Calculated gap between filled and empty levels and maximum atomic spin moment of point defects in crystals that contain sulfur

Calculations with mBJ, carried out in VASP, provided the gap between filled and empty levels and maximum atomic spin moment of the 9 point defects in crystals that contain sulfur given in the table. Prior to these calculations, all structures had been relaxed with PBE.

```
crystal    crystal structure                                              defect  gap between filled and empty levels (eV)  max. spin moment of an atom (μB)
MnGa2S4                  I-4                                              25% Zn                                      0.00                             4.125
CsSbS2                P2_1/c                                            12.5% Cl                                      1.48                             0.331
Zn2CdS3                 P3m1                                            8.33% As                                      0.00                             0.336
S                     P3_221                          Sb-doped, cell of 27 atoms                                      2.08                             0.385
ZnCd2SeS2               P3m1                                            12.5% As                                      0.00                             0.348
CsHSO4                P2_1/c                           F-doped, cell of 28 atoms                                      5.07                             0.326
Al2S3                   P6_1                          As-doped, cell of 30 atoms                                      1.56                             0.366
Li2CdSnS4             Pmn2_1                          Cl-doped, cell of 32 atoms                                      0.97                             0.310
Cd2SeS                  P3m1  11.1% As, −2.4% biaxial strain in the (0001) plane                                      0.00                             0.306
```

When the crystals are compared by maximum atomic spin moment, no consistent trend in the gap between filled and empty levels is observed. Comparable values of the maximum atomic spin moment are obtained for CsSbS2 with 12.5% Cl and F-doped CsHSO4 (0.331 μB and 0.326 μB). Their gaps between filled and empty levels, however, are clearly different: 1.48 eV for CsSbS2 with 12.5% Cl and 5.07 eV for F-doped CsHSO4.